**Table of volume per atom, density and formation energy for crystals of three elements**

The following table gives calculated volume per atom, density and formation energy for 18 crystals of three elements. The calculations used optB88-vdW as implemented in CP2K.

```json
[
  {"crystal": "Hf3CN2 (C2/m)", "volume per atom (Å³)": 11.82, "density (g/cm³)": 13.480, "formation energy (eV/atom)": -1.865},
  {"crystal": "HfSeS (P-6m2)", "volume per atom (Å³)": 23.82, "density (g/cm³)": 6.728, "formation energy (eV/atom)": -1.443},
  {"crystal": "Sc2TeSe (P3m1)", "volume per atom (Å³)": 25.28, "density (g/cm³)": 4.869, "formation energy (eV/atom)": -1.301},
  {"crystal": "VWS4 (Pmmn)", "volume per atom (Å³)": 17.86, "density (g/cm³)": 5.626, "formation energy (eV/atom)": -1.106},
  {"crystal": "Zn4SeS3 (Cm)", "volume per atom (Å³)": 21.18, "density (g/cm³)": 4.279, "formation energy (eV/atom)": -0.904},
  {"crystal": "NbAlRu2 (Heusler)", "volume per atom (Å³)": 14.93, "density (g/cm³)": 8.953, "formation energy (eV/atom)": -0.627},
  {"crystal": "MoSeS (P3m1)", "volume per atom (Å³)": 19.82, "density (g/cm³)": 5.780, "formation energy (eV/atom)": -0.612},
  {"crystal": "Cd3TeS2 (C2/m)", "volume per atom (Å³)": 23.94, "density (g/cm³)": 6.115, "formation energy (eV/atom)": -0.573},
  {"crystal": "SnPbSe2 (R-3m)", "volume per atom (Å³)": 29.98, "density (g/cm³)": 6.699, "formation energy (eV/atom)": -0.551},
  {"crystal": "GaAuS2 (I-42d)", "volume per atom (Å³)": 21.97, "density (g/cm³)": 6.252, "formation energy (eV/atom)": -0.469},
  {"crystal": "Zn3CdTe4 (P3m1)", "volume per atom (Å³)": 31.67, "density (g/cm³)": 5.367, "formation energy (eV/atom)": -0.444},
  {"crystal": "Ge2SeS3 (P3m1)", "volume per atom (Å³)": 21.19, "density (g/cm³)": 4.185, "formation energy (eV/atom)": -0.259},
  {"crystal": "AlGa4Sb5 (I-4m2)", "volume per atom (Å³)": 30.47, "density (g/cm³)": 4.984, "formation energy (eV/atom)": -0.177},
  {"crystal": "ReMo3Te8 (Pmm2)", "volume per atom (Å³)": 27.16, "density (g/cm³)": 7.617, "formation energy (eV/atom)": -0.055},
  {"crystal": "ZnRu2Ge (P4/mmm)", "volume per atom (Å³)": 14.09, "density (g/cm³)": 10.022, "formation energy (eV/atom)": 0.015},
  {"crystal": "Zn2Si2C3 (R3m)", "volume per atom (Å³)": 11.53, "density (g/cm³)": 4.586, "formation energy (eV/atom)": 0.467},
  {"crystal": "GePb2C (P-4m2)", "volume per atom (Å³)": 26.36, "density (g/cm³)": 7.861, "formation energy (eV/atom)": 0.998},
  {"crystal": "GePb6C5 (P3m1)", "volume per atom (Å³)": 21.43, "density (g/cm³)": 8.886, "formation energy (eV/atom)": 1.339}
]
```

Among the crystals listed, Zn3CdTe4 has the largest volume per atom, at 31.67 Å³, and Zn2Si2C3 the smallest volume per atom, at 11.53 Å³. No consistent trend connects the volume per atom with the formation energy in this table. Of the entries, 4 contain tellurium. Their volume per atom averages 27.01 Å³, against 20.46 Å³ for the others.